For 10 crystals of space group R3 I ran PBEsol calculations in VASP 6.6.1 to get the mean nearest-neighbour distance and formation energy. The values are in the table. I took the mean atomic mass from the formula, not from the calculations.

\begin{tabular}{lrrr}
\hline
crystal & mean atomic mass (u) & mean nearest-neighbour distance (Å) & formation energy (eV/atom) \\
\hline
InAu4Sn & 170.23 & 2.814 & -0.1050 \\
Pd4Bi4Te3Se & 143.61 & 2.705 & -0.3610 \\
Al9Co4Ni2 & 39.73 & 2.407 & -0.5158 \\
Ni3RuSi3Ge & 54.25 & 2.379 & -0.5261 \\
AlGa5Sb3N3 & 65.24 & 2.136 & 0.1042 \\
ScTiBi2O6 & 60.68 & 2.079 & -2.2873 \\
Ni3TeO6 & 39.97 & 1.987 & -0.8912 \\
Y2Al3GaIn2O12 & 37.51 & 1.987 & -2.6444 \\
TiFe2BiO6 & 46.45 & 1.979 & -1.7060 \\
Zn3TeO6 & 41.97 & 1.969 & -1.3515 \\
\hline
\end{tabular}

On the whole the mean nearest-neighbour distance goes up with the formation energy, with some exceptions. Compare Zn3TeO6 and Y2Al3GaIn2O12. The formation energy of Zn3TeO6 is higher (-1.3515 eV/atom against -2.6444 eV/atom), and still its mean nearest-neighbour distance is smaller (1.969 Å against 1.987 Å). InAu4Sn has the largest mean nearest-neighbour distance in the table (2.814 Å), and Zn3TeO6 has the smallest mean nearest-neighbour distance (1.969 Å).